## Crystals that contain tin and their minimum direct gap and density

For 14 crystals that contain tin, this entry gives minimum direct gap and density as obtained from PBEsol calculations in VASP.

| crystal | structure | minimum direct gap (eV) | density (g/cm³) |
|---|---|---|---|
| Hf3Sn3N8 | R-3m | 1.872 | 9.1 |
| SnPb3Te2Se2 | R3m | 0.193 | 7.9 |
| HfTiSn2O6 | Fm-3m | 1.712 | 7.3 |
| CaZrSnPbO6 | F-43m | 3.245 | 6.7 |
| ZnCdSnO4 | Pmma | 0.569 | 6.6 |
| SrSnO3 | R-3c | 2.063 | 6.4 |
| TiSnO4 | Pmn2_1 | 1.810 | 5.7 |
| Zn2CdSnO4 | Imm2 | 1.068 | 5.6 |
| SiSn | R-3m | 0.426 | 4.6 |
| SnCO4 | Cc | 2.514 | 4.5 |
| Si4SnC5 | I-4m2 | 1.096 | 4.3 |
| Si2Sn | Imm2 | 0.576 | 4.0 |
| SnS2 | I-42d | 1.753 | 3.7 |
| K2SnAs2 | Ibam | 1.074 | 3.5 |

In this set, the density does not follow the minimum direct gap in any recognizable way. Hf3Sn3N8 shows the highest density in the table (9.1 g/cm³), while K2SnAs2 shows the lowest (3.5 g/cm³).

Similar minimum direct gap does not imply similar density: ZnCdSnO4 (0.569 eV, 6.6 g/cm³) and Si2Sn (0.576 eV, 4.0 g/cm³) show this. The 3 crystals that contain silicon have a mean density of 4.3 g/cm³. The others average 6.1 g/cm³.